# Table of electron affinity, minimum direct gap and ionisation energy for films with (010) faces

SCAN calculations in VASP 6.6.1 give the electron affinity, minimum direct gap and ionisation energy of the 9 films with (010) faces listed here. Relaxation of the structures was done separately, with PBEsol.

| crystal | crystal structure | film | electron affinity (eV) | minimum direct gap (eV) | ionisation energy (eV) |
|---|---|---|---|---|---|
| Sc3AlN4(010) | P2_1/m | 7.7 Å | 2.75 | 0.768 | 3.515 |
| NaLiSb2Se4(010) | Cm | 5.7 Å | 4.41 | 0.613 | 5.023 |
| Cu2SnS3(010) | Cc | 11.4 Å | 4.85 | 0.237 | 5.087 |
| GeSnN2(010) | Ima2 | 3.8 Å | 4.14 | 1.332 | 5.181 |
| Mg2SeS(010) | Pmmn | 21.3 Å | 2.69 | 2.807 | 5.214 |
| GaInN2(010) | Cm | 5.0 Å | 4.71 | 0.857 | 5.566 |
| Al2In3SbP4(010) | Cm | 4.1 Å | 3.81 | 1.910 | 5.715 |
| ZrHfO4(010) | Pc | 15.1 Å | 3.48 | 3.973 | 7.404 |
| SiGeSn2O8(010) | Cmm2 | 9.6 Å | 6.37 | 1.151 | 7.468 |

The highest ionisation energy in the table belongs to SiGeSn2O8(010), 7.468 eV, the lowest to Sc3AlN4(010), 3.515 eV. Crystals with a higher ionisation energy mostly have a larger minimum direct gap as well. Against this tendency, SiGeSn2O8(010) has a higher ionisation energy than Mg2SeS(010) (7.468 eV against 5.214 eV) and yet a smaller minimum direct gap (1.151 eV against 2.807 eV). Averaged over the 3 crystals that contain nitrogen, the ionisation energy is 4.754 eV, against 5.985 eV for the others.